# Minimum direct gap, surface energy, mean nearest-neighbour distance and electron affinity for films that contain arsenic

Listed are 10 films that contain arsenic with their minimum direct gap, surface energy, mean nearest-neighbour distance and electron affinity, all computed at the LDA level in GPAW.

```
crystal          crystal structure    film  minimum direct gap (eV)  surface energy (J/m²)  mean nearest-neighbour distance (Å)  electron affinity (eV)
BeGeAs2(11-20)                 R3m   7.6 Å                      0.6                  0.942                                 2.25                   4.968
Al2SbAs(11-20)                 R3m  14.6 Å                      1.0                  0.727                                 2.48                   4.658
AlBAs2(11-20)                  R3m  16.4 Å                      0.6                  0.662                                 2.14                   4.645
ZnGeAs2(110)                 I-42d   4.0 Å                      1.1                  0.683                                 2.35                   4.576
Al2In2As3P(010)                 Cm   8.2 Å                      1.4                  0.731                                 2.43                   4.276
AlIn3As4(010)                   Cm   8.4 Å                      1.1                  0.681                                 2.51                   4.167
GaAlAs2(11-20)                 R3m   4.0 Å                      1.8                  0.709                                 2.38                   3.973
AlIn2As2P(010)                  Cm   4.1 Å                      1.7                  0.648                                 2.40                   3.902
InAs(11-20)               wurtzite   4.3 Å                      1.7                  0.523                                 2.55                   3.824
LiBeAs(001)                 P4/nmm  12.1 Å                      1.2                  0.415                                 2.41                   2.315
```

Electron affinity and minimum direct gap tend to run opposite ways: a larger electron affinity mostly means a smaller minimum direct gap. GaAlAs2(11-20) and LiBeAs(001) run against the tendency. GaAlAs2(11-20) has the larger electron affinity, 3.973 eV against 2.315 eV, yet the larger minimum direct gap, 1.8 eV against 1.2 eV. Mean minimum direct gap: 1.5 eV for the 4 crystals that contain indium, 1.1 eV for the rest. AlBAs2(11-20) and ZnGeAs2(110) are close in electron affinity, at 4.645 eV and 4.576 eV, yet far apart in minimum direct gap, at 0.6 eV and 1.1 eV.